The table lists the band gap, net spin moment per atom and formation energy of 6 crystals that contain fluorine, calculated with PBEsol in CP2K 2026.2. The mean atomic mass was not calculated but followed directly from the formula of each crystal.

```
crystal,mean atomic mass (u),band gap (eV),net moment per atom (μB),formation energy (eV/atom)
Rb3CeF6 (Fm-3m),51.05,2.64,0.100,-3.3454
Na3CeF6 (Fm-3m),32.31,1.90,0.100,-3.1998
MgMoF6 (R-3),29.28,0.00,0.250,-2.7308
CeTl3F6 (Fm-3m),86.72,1.37,0.100,-2.6330
Cs2NaCoF6 (Fm-3m),46.17,0.00,0.400,-2.4568
Cs2InCoF6 (Fm-3m),55.36,0.00,0.225,-2.2420
```

When the crystals were compared pairwise, the one with the larger band gap usually had the smaller net spin moment per atom. Grouping the crystals showed that the 3 that contain cerium had an average net spin moment per atom of 0.100 μB, while the remaining ones had an average of 0.292 μB.